**Defect formation energy and maximum shift of a host atom of point defects in crystals that contain carbon**

Here are 17 point defects in crystals that contain carbon with their defect formation energy and maximum shift of a host atom. The values come from SevenNet-0 calculations run in SevenNet 0.13.0.

```
crystal     crystal structure                                                   defect  defect formation energy (eV)  max. shift of a host atom (Å)
C                     diamond                         C interstitial, cell of 55 atoms                         6.527                          0.612
TaNb2C3                 P-3m1                      Nb-on-Ta antisite, cell of 24 atoms                         0.270                          0.017
B13C2                    R-3m  C-on-B antisite (next to 5 B and 1 C), cell of 30 atoms                         1.123                          0.084
Nb2AsC               P6_3/mmc                             As vacancy, cell of 31 atoms                         1.468                          0.068
Ga3InC3                 P-6m2               Ga vacancy (4-fold site), cell of 27 atoms                         0.278                          1.132
Zr2Nb3CN4                  Cm                N vacancy (site 3 of 4), cell of 29 atoms                         2.361                          0.096
ZrTaC2                   R-3m                      Zr-on-Ta antisite, cell of 28 atoms                        −0.322                          0.045
TaSiC2                    R3m                             Ta vacancy, cell of 27 atoms                         4.777                          0.142
Ta2VC3                 I4/mmm       C vacancy (next to 5 Ta and 1 V), cell of 29 atoms                         0.356                          0.080
La2C2IBr                    –                Br-on-I antisite, sheet, cell of 24 atoms                        −0.640                          0.023
WSiC2                  P6_3mc                        Si interstitial, cell of 33 atoms                         1.654                          0.699
TiTa3Al2C2               P3m1               Ta vacancy (site 2 of 3), cell of 31 atoms                         3.537                          0.084
Si11C                      Cm                         O interstitial, cell of 37 atoms                        −2.963                          0.446
Ta4C3                     R3m                         O interstitial, cell of 29 atoms                        −2.358                          0.060
Si2Ge3C                  P3m1                       Ge-on-C antisite, cell of 54 atoms                        −1.794                          0.351
VGaC2                     R3m                       Ga-on-V antisite, cell of 28 atoms                         0.834                          0.314
Hf3CN2                 I4/mmm                         O interstitial, cell of 31 atoms                        −0.458                          0.338
```

The largest maximum shift of a host atom belongs to the Ga vacancy in Ga3InC3 (1.132 Å), the smallest to the Nb-on-Ta antisite in TaNb2C3 (0.017 Å). Defect formation energy and maximum shift of a host atom show no clear connection in this set of crystals. Splitting the table: 6 crystals contain tantalum, and their mean maximum shift of a host atom is 0.071 Å, against 0.378 Å for the remaining ones.

Defect energies are given for neutral defects, with atoms exchanged with the pure elements.